# Crystals of space group P1 compared by density and Young's modulus

Calculations with PET-OMat-S, run in UPET, supplied the density and Young's modulus of the 8 crystals of space group P1 collected in the table below.

| crystal | density (g/cm³) | Young's modulus (GPa) |
|---|---|---|
| YSc2GaN4 | 5.149 | 240 |
| Al4Sb2AsP | 3.662 | 86 |
| La2AuPt3Si3Sn | 10.249 | 84 |
| Zn3Cd2HgS6 | 4.875 | 61 |
| Mg7Zn2CdSe4S6 | 3.165 | 52 |
| Li4Al2Ga2Te5Se3 | 4.071 | 39 |
| CuAg2HgAs2S6 | 5.080 | 37 |
| Hg4TeSeS2 | 7.356 | 37 |

- With a density of 5.149 g/cm³ for YSc2GaN4 and 5.080 g/cm³ for CuAg2HgAs2S6, the two crystals are nearly matched, but their Young's modulus is not, at 240 GPa and 37 GPa.
- The density and the Young's modulus show no clear connection in this table.
- The 4 crystals in the table that contain sulfur have a mean Young's modulus of 47 GPa, compared with 112 GPa for the rest.